### Results for films that contain oxygen: mean nearest-neighbour distance and surface energy

Using UPET at the PET-MAD-S 1.6 level, the mean nearest-neighbour distance and surface energy were computed for 9 films that contain oxygen, and the table below reports them.

```
crystal,crystal structure,film,mean nearest-neighbour distance (Å),surface energy (J/m²)
SnSiO4(100),I-4,8.0 Å,1.6728,0.428
SrWO4(001),I4_1/a,5.9 Å,1.8999,0.528
CoAgO2(11-20),R-3m,7.1 Å,1.9112,1.721
Cr2CO(11-20),P-6m2,6.8 Å,1.9381,2.409
Ag2O3(110),Fdd2,16.2 Å,1.9897,1.575
CoPdSeO(11-20),R3m,7.9 Å,2.0093,0.633
SrZrO3(100),Pnma,5.8 Å,2.0874,1.230
LaCuSO(11-20),P-6m2,6.0 Å,2.1530,0.454
Ba2PdO3(100),Immm,9.7 Å,2.2017,1.283
```

Sorting the table by surface energy does not bring the mean nearest-neighbour distance into any recognisable order. Among all entries, Cr2CO(11-20) shows the highest surface energy and SnSiO4(100) the lowest surface energy, with values of 2.409 J/m² and 0.428 J/m² respectively.